### Crystals that contain antimony: band gap, effective hole mass and effective electron mass

Using VASP and PBE+D3, I worked out the band gap, effective hole mass and effective electron mass of 8 crystals that contain antimony. The results are gathered in the table. The atomic positions and cells had been relaxed with PBE+D3(BJ) before I ran these calculations. No calculation lies behind the mean atomic mass. The formula fixes it.

```
crystal             band gap (eV)  mean atomic mass (u)  hole mass (mₑ)  electron mass (mₑ)
Sb4Te3S3 (Cm)                0.52                  96.6            0.25                 0.3
InSb3S6 (R3m)                0.43                  67.2            0.73                 0.2
BiSb3S4Br4 (Pm)              1.59                  85.2            0.79                 0.4
BiSbS2Br2 (Pmn2_1)           1.69                  92.4            0.89                 0.4
MgSbSe3 (R-3)                0.86                  76.6            0.90                 0.5
Bi3SbS4Br4 (Pm)              1.74                  99.7            1.05                 0.4
Sb3AsO6 (P2_1)               2.91                  53.6            1.41                 1.1
Sb3As5O12 (P1)               3.23                  46.6            2.86                 1.0
```

I see a general tendency for the band gap to be larger when the effective hole mass is larger. It is a tendency, not a law. The rule does not hold for InSb3S6 compared with Sb4Te3S3. Its effective hole mass is larger (0.73 mₑ versus 0.25 mₑ), but its band gap is smaller (0.43 eV versus 0.52 eV). Of all the crystals in the table, Sb3As5O12 has the largest band gap, 3.23 eV. The smallest band gap, 0.43 eV, belongs to InSb3S6. If I separate the 5 crystals that contain sulfur from the others, their mean band gap comes to 1.19 eV, compared with 2.33 eV.

I should mention that PBE+D3 usually gives band gaps smaller than those found by measurement. Whether each of these crystals can be made is not something these calculations reveal, and some of them are known only on paper.